# Calculated mean nearest-neighbour distance and net spin moment per atom of crystals of space group P4mm

This step of the workflow collects the mean nearest-neighbour distance and net spin moment per atom of 13 crystals of space group P4mm, each calculated with PBEsol using VASP.

```
crystal        mean nearest-neighbour distance (Å)  net moment per atom (μB)
Mn3Co3Sn2                                   2.5797                       1.3
FeNi3Pt4                                    2.5684                       0.8
NiIrRuGe                                    2.5504                       0.3
InFeCuMo                                    2.5311                       0.5
Al3CoCuPt                                   2.5286                       0.1
NiPd                                        2.5234                       0.5
Mn2FeCoNi2Pt2                               2.5175                       1.7
MnCoNiPt                                    2.5074                       1.6
CoNi4Pd2Pt                                  2.4930                       0.7
EuSnCl2O2                                   2.4626                       1.1
Ti5Co11                                     2.4511                       0.4
Co8Sb3As                                    2.4455                       0.4
TiSbO3                                      1.9612                       0.1
```

The values in the table do not show any clear tendency linking the net spin moment per atom with the mean nearest-neighbour distance. The 3 crystals that contain manganese have a mean net spin moment per atom of 1.5 μB, against 0.5 μB for the rest.